Table of distance to the site's neighbours and change in volume per atom for sulfur-doped crystals

The table lists the distance to the site's neighbours and change in volume per atom of 9 sulfur-doped crystals, which we calculate with PET-OMat-S in UPET.

```
crystal   crystal structure                     defect  mean distance to neighbours (Å)  change in volume (%)
CaF2               fluorite  S-doped, cell of 24 atoms                           2.6036                 6.651
TaNO                 P2_1/c  S-doped, cell of 24 atoms                           2.3615                 4.721
YVO4                 I4_1/a  S-doped, cell of 24 atoms                           2.2140                 4.352
Sr3SiO                 Pnma  S-doped, cell of 40 atoms                           2.8326                 3.954
Ba2In2O5               Ima2  S-doped, cell of 36 atoms                           2.4502                 3.481
Si3N4                P6_3/m  S-doped, cell of 42 atoms                           2.1192                 2.871
KCl               rock salt  S-doped, cell of 32 atoms                           3.1460                 1.214
B6AsP5                   Cm  S-doped, cell of 36 atoms                           2.0021                -0.134
Al5As2P3                R3m  S-doped, cell of 40 atoms                           2.4701                -0.786
```

S-doped B6AsP5 gives the smallest distance to the site's neighbours we find in this table, 2.0021 Å, while S-doped KCl gives the largest distance to the site's neighbours, 3.1460 Å. Sorting by distance to the site's neighbours leaves the change in volume per atom without a clear pattern.